**Crystals that contain niobium: calculated Young's modulus, elastic constant C33 and transverse speed of sound**

This table covers 12 crystals that contain niobium. The columns give Young's modulus, elastic constant C33 and transverse speed of sound, calculated with PET-OMAD-S using UPET. No calculation was needed for the mean atomic mass. The formula gives it.

```
crystal	structure	Young's modulus (GPa)	mean atomic mass (u)	C33 (GPa)	transverse speed of sound (km/s)
TiNbAl10	R-3	162	34.22	213.4	4.3
NbSiC2	R3m	206	36.25	373.5	4.0
Li2NbBiO6	R-3	178	41.18	203.1	3.4
NbN	I4_1md	457	53.46	534.5	4.7
TiNb4AlC2	P-6m2	202	58.81	289.2	3.4
Nb2C	P-3m1	165	65.94	320.1	2.8
HfNbCN	P4/mmm	387	74.35	628.2	3.8
TiNbAl2Ru4	P4/mmm	286	74.88	380.0	3.5
TaNbCN	R-3m	389	74.97	466.4	3.6
NbAlWC	P6_3mc	270	78.93	320.1	3.4
Hf2NbCN2	I4mm	393	81.65	549.8	3.6
NbIr6Mo	P-6m2	456	167.77	655.0	3.0
```

NbIr6Mo has the highest elastic constant C33 in the table, at 655.0 GPa. Li2NbBiO6 has the lowest, at 203.1 GPa. Where the Young's modulus is higher, the elastic constant C33 is usually higher too. NbN and HfNbCN go against the tendency. The Young's modulus is higher for NbN, at 457 GPa against 387 GPa. Its elastic constant C33 is still lower, at 534.5 GPa against 628.2 GPa. Some of these crystals exist only on paper. Calculations like these cannot show which of them can be made.